### Density of states near the Fermi level and surface energy across films with (111) faces

This entry collects density of states near the Fermi level and surface energy of 9 films with (111) faces. We calculated everything with PBEsol, using Quantum ESPRESSO 7.5.

| crystal | crystal structure | film | DOS within 0.2 eV of the Fermi level (states/eV per atom) | surface energy (J/m²) |
|---|---|---|---|---|
| Al3Rh(111) | Cu3Au type | 17.7 Å | 0.3 | 0.76 |
| NiAs2(111) | fluorite | 16.7 Å | 0.4 | 0.73 |
| Al(111) | fcc | 16.2 Å | 0.4 | 0.96 |
| CoSi2(111) | fluorite | 18.4 Å | 0.5 | 1.75 |
| Ge(111) | Pm-3m | 9.2 Å | 0.7 | 0.99 |
| W(111) | bcc | 7.3 Å | 0.9 | 4.06 |
| HfIr3(111) | Cu3Au type | 9.1 Å | 1.1 | 2.81 |
| Ru(111) | fcc | 13.0 Å | 1.3 | 2.73 |
| Rh(111) | fcc | 4.4 Å | 1.8 | 2.42 |

Rh(111) comes out with the highest density of states near the Fermi level, 1.8 states/eV per atom. The lowest density of states near the Fermi level belongs to Al3Rh(111), at 0.3 states/eV per atom. In most cases the crystal with the higher surface energy also has the higher density of states near the Fermi level. Not every pair follows it. For W(111) the surface energy is 4.06 J/m² and for Rh(111) it is 2.42 J/m², but the density of states near the Fermi level of W(111) (0.9 states/eV per atom) is lower than that of Rh(111) (1.8 states/eV per atom).